8 crystals of space group P3m1 listed. Their Young's modulus and transverse speed of sound were calculated with SevenNet-l3i5, run in SevenNet.

\begin{tabular}{lrr}
\hline
crystal & Young's modulus (GPa) & transverse speed of sound (km/s) \\
\hline
Y2Sc3GaN6 & 251.41 & 4.35 \\
GaB2SbP2 & 136.59 & 3.44 \\
HfVCN & 306.74 & 3.40 \\
MgZnCdS3 & 51.24 & 2.30 \\
LuYO3 & 98.07 & 2.13 \\
ZnHgAsBr & 20.12 & 1.14 \\
InAu2Pd & 49.28 & 1.13 \\
CuAgSn3 & 22.32 & 1.02 \\
\hline
\end{tabular}

Trend: higher Young's modulus, higher transverse speed of sound. It holds for most rows, not all. HfVCN is an exception with respect to Y2Sc3GaN6. Its Young's modulus is higher (306.74 GPa against 251.41 GPa), but its transverse speed of sound is lower (3.40 km/s against 4.35 km/s). Largest value of Young's modulus is for HfVCN (306.74 GPa). Smallest is for ZnHgAsBr (20.12 GPa).